Computed elastic constant C12, mean nearest-neighbour distance and elastic constant C44 for a set of crystals that contain sodium

This table lists 16 crystals that contain sodium together with their elastic constant C12, mean nearest-neighbour distance and elastic constant C44, each computed with PET-MAD-S 1.6 as implemented in UPET 0.3.1.

| crystal | C12 (GPa) | mean nearest-neighbour distance (Å) | C44 (GPa) |
|---|---|---|---|
| K2NaAu3Sb2 (R-3m) | 14 | 3.02 | 5.8 |
| NaLiV2O4 (P-3m1) | 128 | 2.04 | 87.4 |
| NaCuICl (P4/mmm) | 38 | 2.77 | 9.0 |
| NaInBr4 (R-3m) | 41 | 2.80 | 15.9 |
| Cs2NaSbCl6 (Fm-3m) | 10 | 2.89 | 9.4 |
| NaSnIBr2 (P4/mmm) | 7 | 3.15 | 2.8 |
| Na2Ga3 (I4/mmm) | 18 | 2.74 | 8.2 |
| Na3AsS3 (R3c) | 23 | 2.51 | 15.2 |
| NaAsNF (R3m) | 81 | 2.09 | 33.2 |
| Na3VSe4 (I-43m) | 16 | 2.56 | 3.4 |
| NaSiSn (P4/nmm) | 44 | 2.87 | 15.9 |
| NaBiSeS (R3m) | 24 | 2.90 | 24.9 |
| Na2SrSiS4 (I-42m) | 11 | 2.39 | 14.0 |
| Cs2NaLaCl6 (Fm-3m) | 9 | 2.96 | 7.7 |
| Na2VBiO6 (R3) | 92 | 1.99 | 27.1 |
| Na2Zr3Cl8 (R3m) | 25 | 2.65 | 7.5 |

- A higher elastic constant C44 is, for the most part, accompanied by a higher elastic constant C12.
- Comparing Na2SrSiS4 with Na2Zr3Cl8 illustrates a departure from the trend. With an elastic constant C44 of 14.0 GPa against 7.5 GPa, Na2SrSiS4 might be expected to follow the pattern, yet its elastic constant C12 of 11 GPa is lower than the 25 GPa found for Na2Zr3Cl8.
- The highest elastic constant C44 in the table belongs to NaLiV2O4 (87.4 GPa), and the lowest to NaSnIBr2 (2.8 GPa).
- The 3 crystals that contain vanadium have a mean elastic constant C44 of 39.3 GPa, compared with 13.0 GPa for the remainder.